Density, minimum direct gap and maximum zone-centre phonon frequency without LO shift of crystals of space group Pnma

The following table brings together 12 crystals of space group Pnma, with density, minimum direct gap and maximum zone-centre phonon frequency without LO shift for each, as calculated with PBEsol in the unnamed program.

| crystal | density (g/cm³) | minimum direct gap (eV) | max. phonon at Γ, no LO shift (cm⁻¹) |
|---|---|---|---|
| ThSe2 | 8.746 | 0.39 | 200 |
| LaLuO3 | 8.364 | 4.10 | 624 |
| ThS2 | 7.569 | 0.74 | 332 |
| PbH2 | 7.383 | 0.96 | 1346 |
| LaInSe3 | 6.309 | 0.89 | 202 |
| Ag2HIO | 5.875 | 1.39 | 3557 |
| Ba2SnO4 | 5.843 | 2.88 | 694 |
| LaScSe3 | 5.623 | 1.18 | 271 |
| LaBO3 | 5.420 | 4.77 | 1360 |
| BaI2 | 5.368 | 3.15 | 109 |
| In2Se3 | 5.077 | 0.89 | 247 |
| Ca3GeS | 2.778 | 0.75 | 299 |

In this set of crystals, the minimum direct gap does not appear to depend in any clear way on the density. The highest density in the table belongs to ThSe2, at 8.746 g/cm³, while Ca3GeS sits at the other end with 2.778 g/cm³.